We calculated the Fermi velocity and mean nearest-neighbour distance of 12 crystals of space group I4/mmm with PBE+D3(BJ), using VASP 6.6.1, and collected the results in this table.

```
crystal,mean Fermi velocity (×10⁵ m/s),mean nearest-neighbour distance (Å)
CaGe2,5.90,2.5600
PtAs2,6.90,2.7094
SrN2,5.14,1.6705
CaSi2,6.79,2.4429
KI3,5.83,3.2971
TiN,3.83,2.0533
PtSb2,7.49,2.8805
NaI3,11.49,3.1666
MgN2,4.24,1.5536
Sn,15.44,3.2667
CaN2,5.48,1.6168
NaSn2,8.29,3.1707
```

The highest Fermi velocity in the table belongs to Sn, at 15.44 ×10⁵ m/s, and the lowest Fermi velocity belongs to TiN, at 3.83 ×10⁵ m/s. On the whole, a larger mean nearest-neighbour distance goes along with a higher Fermi velocity in this table. KI3 and PtSb2 go against the trend. With 3.2971 Å against 2.8805 Å, KI3 has the larger mean nearest-neighbour distance, yet its Fermi velocity of 5.83 ×10⁵ m/s is lower than the 7.49 ×10⁵ m/s of PtSb2.